**Computed density, band gap and volume per atom of crystals of space group Cm that contain antimony**

The density, band gap and volume per atom given here for 16 crystals of space group Cm that contain antimony came from r2SCAN calculations run in GPAW.

| crystal | density (g/cm³) | band gap (eV) | volume per atom (Å³) |
|---|---|---|---|
| MgZn2Al3Sb3Te3 | 4.58 | 1.90 | 29.711 |
| Na2Mg2SbP | 2.41 | 0.85 | 28.397 |
| Al2Ga2SbAs2P | 4.33 | 0.77 | 23.774 |
| AlGa4Sb2As3 | 5.11 | 0.75 | 25.143 |
| AlGa2Sb3 | 5.09 | 0.64 | 28.932 |
| BiSbTe2Se | 6.59 | 0.62 | 33.486 |
| Ge2Sb2Te4S | 5.58 | 0.24 | 30.803 |
| Sn2Sb2Te3S2 | 5.40 | 0.23 | 31.687 |
| AlGa2BSb4 | 5.32 | 0.21 | 25.936 |
| Cu5Ag4Sn2Sb | 9.31 | 0.00 | 16.478 |
| TaNbSb2 | 10.14 | 0.00 | 21.179 |
| Sn2Sb2Se5 | 5.62 | 0.00 | 28.738 |
| GeSnSb2Te5 | 6.06 | 0.00 | 32.667 |
| GaInSbAs | 5.53 | 0.00 | 28.601 |
| In6Sb2As2PN | 5.71 | 0.00 | 27.305 |
| WMoSbAsP2 | 8.70 | 0.00 | 17.135 |

Of the crystals in the table, 5 contain aluminium. Their mean band gap was 0.85 eV, against 0.18 eV for the others. Where the band gap was larger, the density was mostly lower. An example that did not follow was BiSbTe2Se against GaInSbAs. The band gap was 0.62 eV for BiSbTe2Se and 0.00 eV for GaInSbAs, yet the density of BiSbTe2Se (6.59 g/cm³) was higher than that of GaInSbAs (5.53 g/cm³).